## Overview of change in volume per atom, distance to the site's neighbours and maximum gap near the Fermi level in arsenic-doped crystals that contain selenium

All 8 arsenic-doped crystals that contain selenium in the table were calculated in VASP with PBE+D3(BJ), and the change in volume per atom, distance to the site's neighbours and maximum gap near the Fermi level given are the resulting values.

```
crystal,crystal structure,defect,change in volume (%),mean distance to neighbours (Å),max. gap near the Fermi level (eV)
GaInTeSe,R3m,"As-doped, cell of 28 atoms",-2.219,2.450,0.3
MoSe2,P6_3/mmc,"As-doped, cell of 24 atoms",-1.210,2.525,0.4
W3MoSe8,Pmm2,"As-doped, cell of 24 atoms",-0.845,2.529,0.5
WMo3TeSe7,Cm,"As-doped, cell of 24 atoms",-1.093,2.531,0.4
Bi2TeSe2,R-3m,"As-doped, cell of 35 atoms",-1.770,3.047,0.5
Mo2Se3S,Pmn2_1,"As-doped, cell of 24 atoms",-1.291,2.524,0.4
W2SeS3,P-6m2,"As-doped, cell of 36 atoms",0.024,2.543,0.5
W3MoTe2Se6,P3m1,"As-doped, cell of 48 atoms",-0.936,2.565,0.6
```

The distance to the site's neighbours ranges from 2.450 Å for As-doped GaInTeSe up to 3.047 Å for As-doped Bi2TeSe2. The distance to the site's neighbours and the maximum gap near the Fermi level go roughly together in this table, in that a larger distance to the site's neighbours usually comes with a larger maximum gap near the Fermi level. Comparing As-doped WMo3TeSe7 and As-doped W3MoSe8 shows an exception. The distance to the site's neighbours is larger for As-doped WMo3TeSe7 (2.531 Å) than for As-doped W3MoSe8 (2.529 Å). The maximum gap near the Fermi level, however, is smaller for As-doped WMo3TeSe7 (0.4 eV) than for As-doped W3MoSe8 (0.5 eV).